# Computed minimum optical phonon frequency, elastic constant C33 and elastic constant C13 for crystals of space group R3

For 15 crystals of space group R3, we calculated minimum optical phonon frequency, elastic constant C33 and elastic constant C13 with PET-OMat-S in UPET 0.3.1. The results are in the table.

| crystal | min. optical phonon at Γ (cm⁻¹) | C33 (GPa) | C13 (GPa) |
|---|---|---|---|
| TiRu2BiO6 | 93.2 | 227.3 | 172.73 |
| Pd4Si3Ge | 66.1 | 147.6 | 113.16 |
| VCr3Si4 | 173.0 | 321.0 | 108.41 |
| CrRu3Si4 | 146.1 | 339.4 | 106.15 |
| Cr2InBiO6 | 113.6 | 190.1 | 105.75 |
| Ti4Si3Ge | 78.2 | 212.2 | 93.76 |
| NiCuSn2O6 | 114.8 | 193.9 | 92.12 |
| Co3Ni3Pd | 145.1 | 333.3 | 87.91 |
| TiMn2SnO6 | 137.5 | 180.6 | 87.69 |
| Cr2BiAsO6 | 80.9 | 126.2 | 80.02 |
| Mg2WGeO6 | 94.6 | 204.4 | 67.55 |
| LaTiBi2O6 | 66.3 | 91.3 | 65.23 |
| NbVAg2O6 | 67.8 | 153.2 | 62.73 |
| Si11Ge | 105.2 | 189.3 | 31.93 |
| AlGa5As6 | 56.2 | 134.6 | 23.60 |

The elastic constant C33 and the minimum optical phonon frequency mostly go together: a higher elastic constant C33 usually means a higher minimum optical phonon frequency. Compare TiRu2BiO6 and TiMn2SnO6. TiRu2BiO6 has a higher elastic constant C33 (227.3 GPa, against 180.6 GPa for TiMn2SnO6), but a lower minimum optical phonon frequency (93.2 cm⁻¹, against 137.5 cm⁻¹). Crystals that contain chromium (4 of them) average 128.4 cm⁻¹ in minimum optical phonon frequency, the rest 93.2 cm⁻¹.

Some of these crystals exist only on paper. The calculations do not show whether they can all be made.